Calculated defect formation energy and density of states near the Fermi level of point defects in crystals that contain niobium

Below you will find 8 point defects in crystals that contain niobium, each with its defect formation energy and density of states near the Fermi level. These numbers were calculated, not measured: the method is PBEsol, and the program is Quantum ESPRESSO 7.5.

```
crystal    crystal structure                                              defect  defect formation energy (eV)  DOS within 0.4 eV of the Fermi level (states/eV per atom)
Nb2CN                   Pmmn                   C-on-N antisite, cell of 32 atoms                         1.133                                                      0.391
NbSi2                 I4/mmm                        Si vacancy, cell of 26 atoms                         3.229                                                      0.424
TaNbCo4                F-43m                 Co-on-Ta antisite, cell of 24 atoms                         0.813                                                      1.424
TiNbCN                   R3m                    C interstitial, cell of 29 atoms                         4.510                                                      0.359
ZrNbCN                  P3m1                        Nb vacancy, cell of 35 atoms                         6.058                                                      0.269
TaNbC2                  R-3m                        Ta vacancy, cell of 27 atoms                         4.628                                                      0.289
TiTaNb2N4               P3m1                        Ta vacancy, cell of 31 atoms                         3.745                                                      0.373
TiNb4CN4                C2/m  Nb vacancy (next to 2 C and 4 N), cell of 29 atoms                         2.013                                                      0.382
```

The highest density of states near the Fermi level belongs to the Co-on-Ta antisite in TaNbCo4 (1.424 states/eV per atom), and the lowest to the Nb vacancy in ZrNbCN (0.269 states/eV per atom). There is a tendency here: a higher defect formation energy usually goes along with a lower density of states near the Fermi level. Here is one case that does not fit: the defect formation energy is 3.229 eV for the Si vacancy in NbSi2 and 1.133 eV for the C-on-N antisite in Nb2CN, while the density of states near the Fermi level is 0.424 states/eV per atom for the Si vacancy in NbSi2 and 0.391 states/eV per atom for the C-on-N antisite in Nb2CN, so the Si vacancy in NbSi2 has the higher density of states near the Fermi level of the two. The crystals that contain carbon, 5 in all, have a mean density of states near the Fermi level of 0.338 states/eV per atom, while the other crystals have a mean of 0.740 states/eV per atom. The defects are neutral. Their energies assume that atoms are exchanged with the pure elements.